# Table of band gaps for crystals that contain oxygen

The following 7 crystals that contain oxygen were calculated with LDA. The program was Quantum ESPRESSO 7.5. The table shows their band gaps. Each structure had first been relaxed with a different method, r2SCAN. The mean atomic mass depends only on the formula. It is therefore not an outcome of the calculations.

```
crystal    structure  mean atomic mass (u)  band gap (eV)
ZrHf3O8        P-42m                  62.9          4.359
Sr2PbO4       I4/mmm                  63.8          1.371
KScZr2O6        Amm2                  36.2          3.327
Mg2ZrPbO6      Fm-3m                  44.3          0.652
Ca2TiNbO6     P4/mmm                  31.7          0.000
BaTaNO2       P4/mmm                  72.9          0.207
Y7ScO12           Pm                  43.0          2.688
```

The band gap spans a range from 0.000 eV for Ca2TiNbO6 to 4.359 eV for ZrHf3O8. No clear connection between the mean atomic mass and the band gap can be seen here. The 3 crystals that contain zirconium have a mean band gap of 2.779 eV. For the others, the mean is 1.067 eV. Take ZrHf3O8, with a mean atomic mass of 62.9 u, and Sr2PbO4, with 63.8 u. The two are close. The band gap, at 4.359 eV and 1.371 eV, is not.